For 11 crystals that contain silicon, the table lists shortest interatomic distance and volume per atom. These are calculated values, obtained with PBEsol in the unnamed plane-wave code. Just to be clear, the mean atomic masses are not computed results but are simply derived from the formulae.

| crystal | shortest distance (Å) | volume per atom (Å³) | mean atomic mass (u) |
|---|---|---|---|
| NiSi (Pnma) | 2.26 | 11.81 | 43 |
| Li2Si (R-3m) | 2.27 | 16.37 | 14 |
| Mo5Si3 (I4/mcm) | 2.44 | 14.04 | 71 |
| La5Si3 (P6_3/mcm) | 3.04 | 28.50 | 97 |
| HfSiSe (P4/nmm) | 2.53 | 17.60 | 95 |
| Nb5Si3 (I4/mcm) | 2.40 | 15.82 | 69 |
| CoSi2 (Fm-3m) | 2.30 | 12.49 | 38 |
| Mn3SiN (Pm-3m) | 1.84 | 9.94 | 41 |
| ZrSiS (P4/nmm) | 2.49 | 16.57 | 50 |
| ZrSi2 (Cmcm) | 2.41 | 16.31 | 49 |
| ZrSiO4 (I4_1/amd) | 1.63 | 10.90 | 31 |

The volume per atom ranges from 9.94 Å³ for Mn3SiN up to 28.50 Å³ for La5Si3. If you compare two crystals, the one with the larger volume per atom usually has the larger shortest interatomic distance as well. Li2Si has a larger volume per atom than Mo5Si3 (16.37 Å³ against 14.04 Å³), but its shortest interatomic distance, 2.27 Å, is smaller than that of Mo5Si3, 2.44 Å.